Crystals of space group I4/mmm: mean nearest-neighbour distances

For 16 crystals of space group I4/mmm, we calculated the mean nearest-neighbour distances with MACE-MPA-0 as implemented in MACE. The column for mean atomic mass is derived from the formula, not from the calculations.

```
crystal   mean atomic mass (u)  mean nearest-neighbour distance (Å)
CoIrRu2                    113                                 2.65
Cu3Si                       55                                 2.57
Rh2IrSn                    129                                 2.78
Fe2O3                       32                                 1.91
K2MnF4                      30                                 2.29
TaV4C5                      44                                 2.05
ZrPt8                      184                                 2.82
K3Cd2Cl7                    49                                 2.79
YAu2                       161                                 3.03
Lu2CuO4                     68                                 2.08
Zr2Pb3O7                    76                                 2.22
YAu2Si2                    108                                 2.59
Sr2AgO4                     50                                 2.16
LaFe2Ge2                    79                                 2.53
CeNi2As2                    81                                 2.52
Sr2HgN2                     81                                 2.26
```

A larger mean nearest-neighbour distance generally goes with a higher mean atomic mass, although not in every case. A departure from this pattern appears for K3Cd2Cl7 and Sr2HgN2. The mean nearest-neighbour distance is larger for K3Cd2Cl7 (2.79 Å) than for Sr2HgN2 (2.26 Å), yet the mean atomic mass is lower for K3Cd2Cl7 (49 u) than for Sr2HgN2 (81 u). The same kind of deviation occurs for K2MnF4 and Lu2CuO4. K2MnF4 shows the larger mean nearest-neighbour distance of the two, 2.29 Å compared with 2.08 Å. Its mean atomic mass is still lower than that of Lu2CuO4, 30 u compared with 68 u. The mean nearest-neighbour distance is largest for YAu2 and smallest for Fe2O3. Rh2IrSn and K3Cd2Cl7 match closely in mean nearest-neighbour distance (2.78 Å, 2.79 Å) but not in mean atomic mass (129 u, 49 u).